Calculations with LDA in FLEUR provided the Fermi velocity and density of states near the Fermi level of 11 crystals that contain ruthenium, which are summarized in the table below. The crystal structures used here had been relaxed beforehand with PBE.

```
crystal  structure  mean Fermi velocity (×10⁵ m/s)  DOS within 0.2 eV of the Fermi level (states/eV per atom)
NbIrRu2    Heusler                           2.340                                                        2.0
Co3Ru         C2/m                           2.493                                                        1.6
VRu      CsCl type                           2.902                                                        1.6
NiRu          R-3m                           3.546                                                        1.4
ZrRu2W      P4/mmm                           3.362                                                        1.0
Co2AgRu       P3m1                           3.050                                                        1.0
Ir2Ru    CdI2 type                           6.355                                                        0.9
Ag2AuRu       Pmm2                           3.528                                                        0.7
CoRuSi2     P4/mmm                           3.802                                                        0.5
ZrRu     CsCl type                           5.881                                                        0.3
HfRu     CsCl type                           6.129                                                        0.2
```

The density of states near the Fermi level and the Fermi velocity tend to move in opposite directions: a higher density of states near the Fermi level usually comes with a lower Fermi velocity. Not every pair follows the rule. For Ir2Ru the density of states near the Fermi level is 0.9 states/eV per atom and for CoRuSi2 it is 0.5 states/eV per atom, yet the Fermi velocity of Ir2Ru (6.355 ×10⁵ m/s) is higher than that of CoRuSi2 (3.802 ×10⁵ m/s). Among these crystals, NbIrRu2 has the highest density of states near the Fermi level (2.0 states/eV per atom), while HfRu has the lowest (0.2 states/eV per atom).